Computed maximum shift of a host atom, density of states near the Fermi level and outward shift of the neighbours for point defects in crystals that contain platinum

For 17 point defects in crystals that contain platinum, the maximum shift of a host atom, density of states near the Fermi level and outward shift of the neighbours were calculated with PBE using VASP 6.6.1 and are given below.

```
crystal      crystal structure                                                                      defect  max. shift of a host atom (Å)  DOS within 0.4 eV of the Fermi level (states/eV per atom)  mean outward shift of neighbours (Å)
LiMg2Pt                   R-3m  Mg-on-Li antisite, +2% biaxial strain in the (111) plane, cell of 32 atoms                            0.1                                                        0.4                                  0.07
Pt4SiGe                   C2/m                                         Pt-on-Ge antisite, cell of 24 atoms                            0.1                                                        0.4                                  0.07
Zn2Pt             antifluorite                                                Zn vacancy, cell of 23 atoms                            0.0                                                        0.3                                  0.00
Li2PtSb                  F-43m                                         Li-on-Pt antisite, cell of 32 atoms                            0.1                                                        0.3                                  0.04
AlPt                     P2_13                                         Al-on-Pt antisite, cell of 32 atoms                            0.1                                                        0.2                                  0.13
MnPt3               Cu3Au type                                         Pt-on-Mn antisite, cell of 32 atoms                            0.0                                                        0.9                                  0.02
NiPtSi                   I-4m2                                         Ni-on-Si antisite, cell of 24 atoms                            0.0                                                        0.5                                  0.04
LiIn2Pt                Heusler                                         Li-on-In antisite, cell of 32 atoms                            0.1                                                        0.3                                 -0.03
CaPt3O4                  Pm-3n                                                 O vacancy, cell of 31 atoms                            0.3                                                        0.3                                 -0.26
Co2PdPt                   Cmmm                                         Pd-on-Pt antisite, cell of 32 atoms                            0.0                                                        1.2                                  0.00
InPt5As                 P4/mmm                                         In-on-As antisite, cell of 28 atoms                            0.1                                                        0.3                                  0.10
Li2Mg4NiPt                R-3m           Pt-on-Mg antisite (next to 4 Li, 1 Ni and 3 Pt), cell of 32 atoms                            0.3                                                        0.4                                 -0.07
Pt3Te5Se                    R3                                  Te vacancy (site 2 of 3), cell of 35 atoms                            0.1                                                        0.4                                  0.07
PtTe2                CdI2 type                                         Te-on-Pt antisite, cell of 27 atoms                            0.3                                                        0.4                                  0.27
CuPt3               Cu3Au type                                                Cu vacancy, cell of 31 atoms                            0.0                                                        0.9                                 -0.03
Sr4AuPt3As4               Pmm2                                  As vacancy (site 3 of 4), cell of 23 atoms                            0.2                                                        0.5                                  0.06
PtIrSi2                 P2_1/m                                                Pt vacancy, cell of 31 atoms                            0.1                                                        0.2                                 -0.04
```

The largest outward shift of the neighbours belongs to the Te-on-Pt antisite in PtTe2 (0.27 Å). The smallest belongs to the O vacancy in CaPt3O4 (-0.26 Å). Within this set, knowing the maximum shift of a host atom of a crystal says little about its outward shift of the neighbours.